### Heat capacity at 300 K, bulk modulus and linear thermal expansion coefficient at 300 K for a set of crystals of space group R-3m that contain boron

For 10 crystals of space group R-3m that contain boron, the heat capacity at 300 K, bulk modulus and linear thermal expansion coefficient at 300 K were calculated with PET-OMAD-S, using UPET 0.3.1, and are given in the following table.

```
crystal  isobaric heat capacity at 300 K (J/(K·mol of atoms))  bulk modulus (GPa)  linear thermal expansion at 300 K (×10⁻⁶/K)
Ta2NbB6                                                 16.94                 264                                          8.0
V2MoB6                                                  15.96                 262                                          4.6
Nb2MoB6                                                 17.18                 256                                          9.2
NbV2B6                                                  15.82                 253                                          5.7
TiTa2B6                                                 16.17                 252                                          6.8
HfV2B6                                                  15.66                 246                                          6.3
ZrHf2B6                                                 16.80                 228                                          4.9
Zr2NbB6                                                 16.62                 223                                          7.2
ScZr2B6                                                 16.52                 212                                          5.4
YMg2B6                                                  17.00                 155                                          7.3
```

- Of all crystals listed, Ta2NbB6 has the highest bulk modulus (264 GPa) and YMg2B6 the lowest (155 GPa).
- No systematic dependence of the bulk modulus on the linear thermal expansion coefficient at 300 K can be discerned among the crystals listed.
- With almost equal linear thermal expansion coefficient at 300 K, at 7.2 ×10⁻⁶/K for Zr2NbB6 and 7.3 ×10⁻⁶/K for YMg2B6, the two crystals differ distinctly in bulk modulus, at 223 GPa and 155 GPa respectively.